## Crystals that contain germanium: bulk modulus and maximum zone-centre phonon frequency without LO shift

This data set lists the bulk modulus and maximum zone-centre phonon frequency without LO shift of 12 crystals that contain germanium, all calculated with SevenNet-0 in SevenNet.

| crystal | bulk modulus (GPa) | max. phonon at Γ, no LO shift (cm⁻¹) |
|---|---|---|
| HfSi2GeO8 (Immm) | 253.9 | 922.3 |
| Zr2SiGeO8 (I-4m2) | 192.8 | 923.6 |
| Zn2SiGeN4 (Pc) | 177.3 | 816.2 |
| Co2Pt2Si3Ge (Pm) | 161.8 | 329.5 |
| Co3PdSi2Ge2 (Pm) | 159.1 | 368.8 |
| Si3GeC2 (C2) | 144.3 | 734.3 |
| CoPtSiGe (Pmc2_1) | 137.4 | 359.3 |
| ZrHfGe2 (P4/mmm) | 106.1 | 236.1 |
| Na2ZnGeO4 (C222_1) | 64.2 | 736.2 |
| BaNi2GeAs (C2/m) | 59.7 | 246.7 |
| Si3Ge3Sn2 (Pm) | 56.4 | 337.2 |
| Sr2GeTe3 (P-3m1) | 32.2 | 157.9 |

In most cases, a crystal whose maximum zone-centre phonon frequency without LO shift is higher also has a bulk modulus that is higher, although there are exceptions. Not every pair follows the trend. Na2ZnGeO4, whose maximum zone-centre phonon frequency without LO shift is higher than that of Co2Pt2Si3Ge (736.2 cm⁻¹ versus 329.5 cm⁻¹), has a bulk modulus of 64.2 GPa, which is lower than the 161.8 GPa found for Co2Pt2Si3Ge. A further exception is Si3Ge3Sn2 compared with ZrHfGe2: Si3Ge3Sn2 has the higher maximum zone-centre phonon frequency without LO shift (337.2 cm⁻¹ against 236.1 cm⁻¹), yet its bulk modulus of 56.4 GPa is lower than the 106.1 GPa found for ZrHfGe2. The highest maximum zone-centre phonon frequency without LO shift in the table belongs to Zr2SiGeO8, at 923.6 cm⁻¹. The lowest belongs to Sr2GeTe3, at 157.9 cm⁻¹.

Calculations of this kind do not show whether all of these crystals can be made, and some of them exist only on paper.